**Density of states near the Fermi level and work function of films with (10-10) faces**

The density of states near the Fermi level and work function of 13 films with (10-10) faces were calculated with PW91 in VASP and are listed below. All structures were first relaxed with PBEsol.

| crystal | crystal structure | film | DOS within 0.2 eV of the Fermi level (states/eV per atom) | work function (eV) |
|---|---|---|---|---|
| PtTeSe(10-10) | P-3m1 | 17.0 Å | 0.4 | 5.2 |
| Ta3Mo3As2N4(10-10) | – | 7 Å, As at the surface | 0.6 | 4.9 |
| Ta3Mo3P2N4(10-10) | – | 7 Å, P at the surface | 0.6 | 5.0 |
| CsC8(10-10) | P6/mmm | 17.2 Å | 0.4 | 2.9 |
| MoC(10-10) | NiAs type | 5.0 Å | 0.8 | 4.6 |
| ZrHfC2(10-10) | R-3m | 5.7 Å | 0.7 | 4.0 |
| W2Mo(10-10) | CdI2 type | 15.4 Å | 0.6 | 4.4 |
| TaMoN2(10-10) | – | 7 Å, N at the surface | 0.4 | 4.4 |
| NiBi(10-10) | NiAs type | 3.6 Å | 1.3 | 4.5 |
| Ru(10-10) | hcp | 11.7 Å | 1.1 | 4.9 |
| LaZnNi(10-10) | P-62m | 18.5 Å | 0.8 | 2.7 |
| MoP(10-10) | NiAs type | 8.3 Å | 0.7 | 4.8 |
| NiPd(10-10) | R-3m | 6.1 Å | 1.6 | 5.0 |

Work function: maximum 5.2 eV (PtTeSe(10-10)), minimum 2.7 eV (LaZnNi(10-10)). No clear link between work function and density of states near the Fermi level is visible here.